We calculate the effective hole mass, effective electron mass and band gap of 10 crystals that contain lead with PBE, using GPAW, and collect the results in the table below. We relax the crystal structures with r2SCAN before these calculations.

\begin{tabular}{lrrr}
\hline
crystal & hole mass (mₑ) & electron mass (mₑ) & band gap (eV) \\
\hline
TaPb2BiO6 (C2/m) & 0.480 & 0.45 & 1.689 \\
Pb6SeS5 (P-6m2) & 0.288 & 0.29 & 1.256 \\
ZnPb2Te2Se (P3m1) & 0.549 & 0.19 & 0.460 \\
BaZr2PbO6 (Amm2) & 1.655 & 0.64 & 3.439 \\
Sr3HfPb2O9 (Cmmm) & 1.296 & 0.21 & 0.772 \\
LaTaPb2O6 (C2/m) & 0.877 & 0.37 & 1.946 \\
Hf2TiSnPb4O12 (I4mm) & 0.599 & 0.31 & 2.370 \\
Ba2TiPbO6 (P4/mmm) & 1.229 & 0.30 & 0.840 \\
SnPbI2F2 (P4mm) & 1.348 & 0.39 & 1.794 \\
MgPbSe2 (P6\_3mc) & 0.556 & 0.71 & 1.283 \\
\hline
\end{tabular}

As a rule, where the effective electron mass is larger, the band gap is larger too. One departure is seen for MgPbSe2, whose effective electron mass of 0.71 mₑ is larger than the 0.31 mₑ of Hf2TiSnPb4O12, while its band gap of 1.283 eV is smaller than the 2.370 eV of Hf2TiSnPb4O12. On average, the band gap comes to 1.000 eV for the 3 crystals that contain selenium and to 1.836 eV for the rest.